# Calculation results for point defects in crystals that contain oxygen, outward shift of the neighbours, maximum shift of a host atom, defect formation energy and maximum atomic spin moment

Below are 10 point defects in crystals that contain oxygen. For each, the outward shift of the neighbours, maximum shift of a host atom, defect formation energy and maximum atomic spin moment were calculated. The calculations used LDA in Quantum ESPRESSO.

\begin{tabular}{lrrrrrr}
\hline
crystal & crystal structure & defect & mean outward shift of neighbours (Å) & max. shift of a host atom (Å) & defect formation energy (eV) & max. spin moment of an atom (μB) \\
\hline
MgGaInO4 & R3m & Ga vacancy, cell of 27 atoms & 0.137 & 0.4 & 9.72 & 0.494 \\
AgTcO4 & I4\_1/a & Ag vacancy, cell of 23 atoms & 0.060 & 0.1 & 1.54 & 0.188 \\
NaLiNb2O6 & R3 & Na-on-Nb antisite (site 2 of 2), cell of 40 atoms & 0.218 & 0.4 & 13.65 & 0.600 \\
CaMg3O8 & R-3 & Mg vacancy, cell of 23 atoms & 0.143 & 0.4 & 7.97 & 0.243 \\
CaZrO3 & P3m1 & Zr vacancy, +2\% biaxial strain in the (0001) plane, cell of 29 atoms & -0.291 & 1.0 & 13.01 & 0.467 \\
SnSiO4 & Cmmm & Si vacancy, cell of 23 atoms & 0.198 & 0.3 & 14.34 & 0.465 \\
Sr2FeCoO6 & Fm-3m & Co-on-Fe antisite, cell of 40 atoms & 0.014 & 0.0 & 1.55 & 2.442 \\
HfO2 & P4\_2/nmc & Hf vacancy, cell of 23 atoms & 0.104 & 0.2 & 5.77 & 0.523 \\
ZrO2 & P4\_2/nmc & Zr vacancy, cell of 23 atoms & 0.100 & 0.2 & 5.89 & 0.550 \\
La2Si3O9 & P6\_3/m & La vacancy, cell of 27 atoms & 0.251 & 0.6 & 15.78 & 0.345 \\
\hline
\end{tabular}

In outward shift of the neighbours, the La vacancy in La2Si3O9 leads the table with 0.251 Å. The Zr vacancy in CaZrO3 comes last with -0.291 Å. In most pairs of crystals, the one with the higher defect formation energy also has the larger outward shift of the neighbours. The Zr vacancy in CaZrO3 and the Hf vacancy in HfO2 break the tendency. With 13.01 eV, the defect formation energy of the Zr vacancy in CaZrO3 is higher than the 5.77 eV of the Hf vacancy in HfO2. Its outward shift of the neighbours, -0.291 Å, is smaller than the 0.104 Å of the Hf vacancy in HfO2.